The table below lists the lattice parameter a, density of states near the Fermi level and formation energy I have calculated so far for 12 crystals of space group R3m that contain tellurium, using rev-vdW-DF2 in Quantum ESPRESSO 7.5.

<table>
<tr><th>crystal</th><th>a (Å)</th><th>DOS within 0.2 eV of the Fermi level (states/eV per atom)</th><th>formation energy (eV/atom)</th></tr>
<tr><td>TiPbTe3</td><td>4.01</td><td>0.6</td><td>-0.471</td></tr>
<tr><td>CdSnPbTe4</td><td>4.42</td><td>0.6</td><td>-0.222</td></tr>
<tr><td>PdPtTeS</td><td>3.82</td><td>0.6</td><td>-0.255</td></tr>
<tr><td>BeSnTeC</td><td>3.19</td><td>0.6</td><td>0.632</td></tr>
<tr><td>CuPbTeS</td><td>3.48</td><td>0.6</td><td>-0.105</td></tr>
<tr><td>Sc2GeTe4</td><td>4.08</td><td>0.2</td><td>-0.882</td></tr>
<tr><td>SnPbTeSe2</td><td>4.14</td><td>0.3</td><td>-0.284</td></tr>
<tr><td>TiBeTeC</td><td>3.34</td><td>0.7</td><td>0.244</td></tr>
<tr><td>GaGe2BiTe5</td><td>4.19</td><td>0.3</td><td>-0.139</td></tr>
<tr><td>GePbTeC</td><td>3.31</td><td>0.2</td><td>0.348</td></tr>
<tr><td>ZrBeTeC</td><td>3.38</td><td>0.7</td><td>0.246</td></tr>
<tr><td>YGaGe2Te5</td><td>4.18</td><td>0.4</td><td>-0.465</td></tr>
</table>

As far as I can see, the lattice parameter a tends to run against the formation energy: where the formation energy is higher, the lattice parameter a is usually smaller. The trend fails for CdSnPbTe4 and TiPbTe3. CdSnPbTe4 leads in formation energy, -0.222 eV/atom to -0.471 eV/atom, and yet its lattice parameter a of 4.42 Å is larger than the 4.01 Å of TiPbTe3. The lattice parameter a ranges from 3.19 Å for BeSnTeC to 4.42 Å for CdSnPbTe4. For the 4 entries that contain carbon, I get a mean lattice parameter a of 3.30 Å. The other crystals give a mean of 4.04 Å.